Films that contain palladium: work function and net spin moment per atom

Below you'll find work function and net spin moment per atom for 15 films that contain palladium. These are calculated values. I used SIESTA 5.4.2 with LDA. The structures were relaxed first, with PBEsol. These calculations used them as they were.

| crystal | crystal structure | film | work function (eV) | net moment per atom (μB) |
|---|---|---|---|---|
| Co3PdPt2O6(010) | C2/m | 12.7 Å | 4.76 | 0.099 |
| CrCo2Pd3O6(010) | C2/m | 12.8 Å | 4.77 | 0.318 |
| NiPd(001) | C2/m | 13.0 Å | 5.24 | 0.528 |
| Ni3Pd(100) | Pmmn | 4.1 Å | 5.36 | 0.596 |
| Ni5Pd2(100) | C2/m | 8.0 Å | 4.75 | 0.606 |
| CoPd(100) | Pmmn | 5.3 Å | 4.70 | 1.102 |
| Co4Pd3(100) | – | 10 Å, Pd at the surface | 4.83 | 1.148 |
| Co4Pd2Ir(100) | – | 10 Å, Ir at the surface | 5.08 | 1.164 |
| Co4Pd2Pt(100) | – | 10 Å, Pt at the surface | 5.26 | 1.173 |
| Co4NiPd2(100) | – | 10 Å, Ni at the surface | 4.37 | 1.178 |
| FeCo2Pd2(100) | C2/m | 10.9 Å | 4.97 | 1.395 |
| Co3Pd(100) | Imm2 | 7.7 Å | 4.43 | 1.429 |
| FePd(11-20) | R-3m | 8.0 Å | 4.61 | 1.610 |
| Fe2PdPt(110) | Pmmm | 6.5 Å | 5.14 | 1.698 |
| MnFeNiPd(110) | Pmm2 | 6.4 Å | 4.86 | 1.912 |

MnFeNiPd(110) has the largest net spin moment per atom, at 1.912 μB. Co3PdPt2O6(010) has the smallest, at 0.099 μB. I see no clear link between work function and net spin moment per atom in this table. Of these crystals, 4 contain iron. Their mean net spin moment per atom is 1.654 μB, against 0.849 μB for the rest.